**Calculated mean nearest-neighbour distance and formation energy for crystals that contain zirconium**

For 16 crystals that contain zirconium, we calculated the mean nearest-neighbour distance and formation energy with PBE, running VASP 6.6.1. Here is what came out. We did not calculate the mean atomic mass. It is simply worked out from the formula.

```
crystal       structure  mean atomic mass (u)  mean nearest-neighbour distance (Å)  formation energy (eV/atom)
ZrHfAlAsTe2        Pmm2                 104.5                                 2.83                     -0.7752
Zr3HfSe8           Pmmm                  90.3                                 2.79                     -1.0068
Zr4AlInC2         P-6m2                  66.3                                 2.51                     -0.7342
Zr4HfN5            C2/m                  61.3                                 2.27                     -1.7652
Ba3Zr2TaO9       P4/mmm                  61.3                                 2.26                     -3.1429
Zr3Hf2TiC2N4       Amm2                  63.2                                 2.25                     -1.4884
ZrTa5C6            C2/m                  89.0                                 2.24                     -0.7056
ZrNb2N3           P-62m                  53.2                                 2.22                     -1.3214
LiZr2PO6         P4/mmm                  31.6                                 2.20                     -1.9250
ZrW5N6            P-31m                  91.2                                 2.20                     -0.3910
Zr2Ti4NbN7         R-3m                  40.3                                 2.18                     -1.6067
SrZrHfPbO6          R3m                  66.1                                 2.15                     -2.9337
ZrHfTi2N2            Pm                  65.6                                 2.15                     -1.2475
Sr2ZrMnO6        P4/mmm                  41.7                                 2.12                     -2.7417
ZrHf2SiO8            P2                  50.4                                 1.93                     -3.2038
Zr2TiSiO8          C2/m                  32.2                                 1.90                     -3.0056
```

The formation energy is highest for ZrW5N6 and lowest for ZrHf2SiO8, with values of -0.3910 eV/atom and -3.2038 eV/atom. On the whole, the mean atomic mass follows the formation energy upward, although some crystals may not fit the trend. Compare ZrNb2N3 with SrZrHfPbO6. The formation energy is higher for ZrNb2N3 (-1.3214 eV/atom against -2.9337 eV/atom), but the mean atomic mass of ZrNb2N3 is lower (53.2 u against 66.1 u). The mean formation energy is -2.8255 eV/atom among the 6 crystals that contain oxygen and -1.1042 eV/atom among those that don't.